The table below lists the shear modulus, Poisson's ratio and bulk modulus of 19 crystals that contain tungsten, all calculated with PBEsol in the unnamed code. These results do not tell us which of the crystals can be made. Some of them exist only on paper.

| crystal | shear modulus (GPa) | Poisson's ratio | bulk modulus (GPa) |
|---|---|---|---|
| WPbSe4 (I4_1/a) | 9 | 0.390 | 36 |
| Nb5W2 (I4/mmm) | 59 | 0.374 | 215 |
| MgWSe4 (P2/c) | 18 | 0.355 | 57 |
| BaW2S6 (C2/m) | 18 | 0.332 | 49 |
| NbWSiC (P3m1) | 98 | 0.329 | 253 |
| Lu2WMoO8 (Immm) | 78 | 0.322 | 193 |
| TaW7 (Cmmm) | 143 | 0.299 | 308 |
| TaW6 (C2/m) | 147 | 0.294 | 307 |
| Ti2InW (P4/mmm) | 71 | 0.290 | 146 |
| TaWO4 (I-4m2) | 113 | 0.286 | 225 |
| ZrNb2WN4 (P3m1) | 173 | 0.276 | 328 |
| W2PN3 (Cm) | 163 | 0.270 | 299 |
| Na4WMoO8 (F-43m) | 30 | 0.269 | 55 |
| VW2N3 (P-6m2) | 220 | 0.260 | 384 |
| V2W3N5 (P-6m2) | 237 | 0.242 | 381 |
| TaW2Mo2C5 (P-6m2) | 242 | 0.233 | 372 |
| W3Mo2C5 (P-6m2) | 287 | 0.207 | 394 |
| Al10WMo (P321) | 102 | 0.189 | 130 |
| ThWB4 (Cmmm) | 207 | 0.171 | 245 |

The Poisson's ratio and the shear modulus tend to move in opposite directions: a higher Poisson's ratio mostly goes with a lower shear modulus. One case running against this is TaW7, whose Poisson's ratio (0.299) exceeds that of Na4WMoO8 (0.269) while its shear modulus (143 GPa) is higher than that of Na4WMoO8 (30 GPa). The tendency fails too for ZrNb2WN4 relative to Al10WMo. The Poisson's ratio of ZrNb2WN4 is higher (0.276 and 0.189 respectively), but its shear modulus is higher (173 GPa and 102 GPa respectively).